A worked example: lattice parameter a and maximum atomic spin moment in crystals of space group P-3m1 that contain silicon

We calculated the lattice parameter a and maximum atomic spin moment of 8 crystals of space group P-3m1 that contain silicon with PBE+U, running the calculations in VASP. The table gathers the results. One column needs no calculation at all: the mean atomic mass comes straight from the formula.

```
crystal     a (Å)  max. spin moment of an atom (μB)  mean atomic mass (u)
MgNi3Si2O8   5.96                               1.8                  27.5
BaNi2Si2O8   5.48                               2.2                  33.8
SrNi2Si2O8   5.45                               2.2                  29.9
BaCr2Si2O8   5.43                               2.9                  32.7
Eu3In4Si6    4.39                               6.7                  83.4
Eu3Ga4Si6    4.17                               6.7                  69.5
Gd2Co5Si8    3.89                               6.9                  55.6
Gd2Fe5Si8    3.88                               6.9                  54.6
```

As a rough rule, crystals with a larger lattice parameter a tend to have a smaller maximum atomic spin moment. Averaged over the 4 crystals that contain oxygen, the lattice parameter a is 5.58 Å, compared with 4.08 Å for the remaining crystals. Of all the crystals listed, MgNi3Si2O8 has the largest lattice parameter a and Gd2Fe5Si8 the smallest lattice parameter a, with 5.96 Å and 3.88 Å.